Here are minimum direct gap, mean nearest-neighbour distance and formation energy for 13 crystals that contain silicon. All values come from PBE calculations run in VASP.

```
crystal	minimum direct gap (eV)	mean nearest-neighbour distance (Å)	formation energy (eV/atom)
CrSi2 (P6_422)	0.52	2.472	-0.3567
Si5Ge (Cmc2_1)	0.53	2.368	0.1018
Mg2SiO4 (spinel)	4.78	1.796	-2.7722
Zr3SiO8 (Pmm2)	2.75	1.909	-3.0326
HfSi3O8 (P2)	4.76	1.793	-2.7199
Si3Ge3N8 (C2)	2.84	1.773	-0.4872
Li6WSiO8 (Pm)	3.35	1.797	-2.3510
ZrSi2O6 (C222)	5.27	1.667	-2.9474
Zr3Si3N8 (P-6)	2.12	1.843	-1.0912
Si4GePbN8 (Pm)	1.56	1.780	-0.4379
CaLi2SiO4 (I-42m)	5.72	1.828	-2.7053
CdSi2SnO7 (C2)	2.77	1.733	-2.1664
Sr3SiSe (P3m1)	0.65	3.121	-0.7630
```

CaLi2SiO4 comes out with the largest minimum direct gap, 5.72 eV. The smallest minimum direct gap belongs to CrSi2, at 0.52 eV. There is a general tendency for a higher formation energy to come with a smaller minimum direct gap. Compare CaLi2SiO4 with Zr3SiO8: formation energy is -2.7053 eV/atom and -3.0326 eV/atom, minimum direct gap is 5.72 eV and 2.75 eV. So CaLi2SiO4 has the higher formation energy but the larger minimum direct gap. Among the crystals, 7 contain oxygen. Their mean minimum direct gap is 4.20 eV, against 1.37 eV for the remaining ones.